The table below holds calculated values of elastic constant C12, volume per atom and density of states near the Fermi level for 13 crystals of two elements. All of them come from PBEsol runs in GPAW.

```
crystal     structure  C12 (GPa)  volume per atom (Å³)  DOS within 0.2 eV of the Fermi level (states/eV per atom)
AlFe        CsCl type      148.2                 11.64                                                        1.1
NiMo3      Cu3Au type      233.1                 14.02                                                        0.8
ZrPb3          I4/mmm       98.4                 25.88                                                        0.6
NiSn        CsCl type      112.2                 15.64                                                        0.6
LaO         rock salt       70.2                 16.57                                                        0.5
Al2Pt          P4/mmm       38.0                 17.46                                                        0.4
Al2Ru    antifluorite      105.4                 16.43                                                        0.4
MgIn3      Cu3Au type       42.6                 23.61                                                        0.4
InCd3      Cu3Au type       40.8                 21.72                                                        0.3
OsB2         P6_3/mmc      186.4                  8.93                                                        0.3
TiGe        rock salt       42.5                 16.84                                                        0.3
Pt3Sn      Cu3Au type      190.8                 16.07                                                        0.3
Zn2Cd          P6/mmm       68.9                 16.82                                                        0.3
```

- The elastic constant C12 ranges from 38.0 GPa for Al2Pt to 233.1 GPa for NiMo3.
- The table shows a tendency for the volume per atom to decrease as the elastic constant C12 increases.
- Compare ZrPb3 with TiGe: ZrPb3 has the higher elastic constant C12 (98.4 GPa versus 42.5 GPa) but the larger volume per atom (25.88 Å³ versus 16.84 Å³).